## Calculated density and net spin moment per atom of crystals of space group C222

The following table holds the density and net spin moment per atom of 16 crystals of space group C222. All values come from calculations with PBEsol in VASP.

```
crystal,density (g/cm³),net moment per atom (μB)
MnFe2Ni5,8.80,1.4
TaNbV2O8,5.81,0.3
ZrTiMo2O8,4.99,0.3
Mg4Sc2NbVSb4,5.40,0.3
HfV3O8,5.57,0.2
TiV3O8,4.21,0.2
Hf2VWO8,7.72,0.2
ZrHfRu2O8,6.43,0.2
Hf2NbMoO8,6.98,0.2
Ti2NbMoO8,4.76,0.2
HfTiV2O8,5.45,0.2
Ti2NbVO8,4.38,0.2
Hf2TiVO8,6.52,0.1
HfTi2VO8,5.32,0.1
Hf2CoPt3Si4,12.37,0.1
Nb3VO8,5.61,0.0
```

In this table the net spin moment per atom and the density show no clear relation. The density is highest for Hf2CoPt3Si4, at 12.37 g/cm³, and lowest for TiV3O8, at 4.21 g/cm³.